Here are 6 crystals of four elements with their volume per atom and minimum direct gap. Every value comes from an r2SCAN calculation run in VASP 6.6.1.

```
crystal,structure,volume per atom (Å³),minimum direct gap (eV)
Si2GeSnO8,P-1,9.2,3.35
SrZr2PbO6,P4/mmm,14.4,3.59
BaMgSn2O6,P4/mmm,13.4,2.12
Al2In4SbP5,Cm,25.2,0.52
AlGaIn2Sb4,P-4m2,32.1,0.43
LuAlGa2O6,R3,10.3,4.07
```

LuAlGa2O6 has the largest minimum direct gap in the table, at 4.07 eV, and AlGaIn2Sb4 the smallest, at 0.43 eV. Look down the table and a trend appears: crystals whose volume per atom is larger usually have a minimum direct gap that is smaller. The trend does not hold for SrZr2PbO6 and Si2GeSnO8. With 14.4 Å³ against 9.2 Å³, SrZr2PbO6 is the one whose volume per atom is larger, but its minimum direct gap is larger (3.59 eV against 3.35 eV). Split the table in two. The 3 crystals that contain aluminium average 1.67 eV in minimum direct gap, the others 3.02 eV.